We ran r2SCAN+D3(BJ) calculations in VASP for 13 point defects in crystals that contain antimony, and the table gives their maximum gap near the Fermi level and distance to the site's neighbours.

\begin{tabular}{lrrrr}
\hline
crystal & crystal structure & defect & max. gap near the Fermi level (eV) & mean distance to neighbours (Å) \\
\hline
Sb4Te5Se & R3m & As-doped, cell of 40 atoms & 0.22 & 2.7953 \\
Sb6Te8Se & Cm & 12.5\% As & 0.27 & 2.9777 \\
BiSb3Te6 & R3m & As-doped, cell of 30 atoms & 0.31 & 2.7478 \\
AlIn5Sb6 & Cm & 20\% Cd & 0.36 & 2.7941 \\
Sb2Te3 & R-3m & I-doped, cell of 35 atoms & 0.37 & 3.2523 \\
Bi5SbTe5Se4 & P3m1 & 8.33\% I & 0.40 & 3.2216 \\
Bi3SbTe6 & R3m & 5.56\% As & 0.40 & 2.8190 \\
BiSbTe3 & R3m & 25\% Pb & 0.41 & 3.1880 \\
Sb2Te2Se & R3m & Pb-doped, cell of 35 atoms & 0.51 & 3.1296 \\
Sb2Se3 & Pnma & 4.17\% As & 0.88 & 2.6990 \\
Sb4Se3S3 & P2\_1/m & 6.25\% Cd & 1.15 & 2.8352 \\
SbSI & Pnma & Si-doped, cell of 24 atoms & 1.18 & 2.1807 \\
SbI3 & R-3 & 12.5\% Zn & 2.29 & 2.8549 \\
\hline
\end{tabular}

For the distance to the site's neighbours, the two ends of the table are Si-doped SbSI at 2.1807 Å and I-doped Sb2Te3 at 3.2523 Å. The distances to the site's neighbours do not follow the maximum gaps near the Fermi level in any recognisable pattern.